Collected here are 14 crystals that contain cadmium together with their Debye temperature, formation energy and elastic constant C11, as calculated in MACE with MACE-MPA-0.

```
crystal       structure  elastic Debye temperature (K)  formation energy (eV/atom)  C11 (GPa)
Mg4CdTe5            R3m                         173.97                     −0.8176       53.2
Zn2Cd2HgS5          R3m                         225.52                     −0.5785       83.2
Zn5CdSe4S2           R3                         259.98                     −0.7117       90.2
CdSe          rock salt                         229.14                     −0.4893       97.0
MnCdS2             R-3m                         286.30                     −0.5164      109.3
MgAlGa3CdS8         R3m                         337.14                     −0.7835      132.4
Zn3CdO4           P-43m                         337.47                     −1.4407      138.4
NbCd3        Cu3Au type                         297.03                      0.1538      141.2
TiCdNiCu           P4mm                         306.54                     −0.1523      142.3
Mg2ZnCdO4         P-4m2                         394.79                     −2.0467      169.8
HfTiCd2O6            R3                         342.50                     −2.5007      209.4
Cd2Sb2O7          Fd-3m                         485.00                     −1.5131      248.5
MgCdGe2O6            R3                         533.43                     −1.9232      315.0
ZnCdSi2O6            R3                         492.65                     −2.1940      337.2
```

The highest formation energy belongs to NbCd3 (0.1538 eV/atom) and the lowest to HfTiCd2O6 (−2.5007 eV/atom). Crystals with a higher formation energy tend to have a lower Debye temperature. TiCdNiCu and Mg4CdTe5 provide a counterexample. The formation energy of TiCdNiCu is higher (−0.1523 eV/atom against −0.8176 eV/atom), but the Debye temperature of TiCdNiCu is higher (306.54 K against 173.97 K). The same departure appears when NbCd3 is set against Zn2Cd2HgS5, since NbCd3 has the higher formation energy of the two (0.1538 eV/atom versus −0.5785 eV/atom) while its Debye temperature is higher, at 297.03 K as opposed to 225.52 K. The 6 crystals that contain oxygen have a mean formation energy of −1.9364 eV/atom, against −0.4869 eV/atom for the others.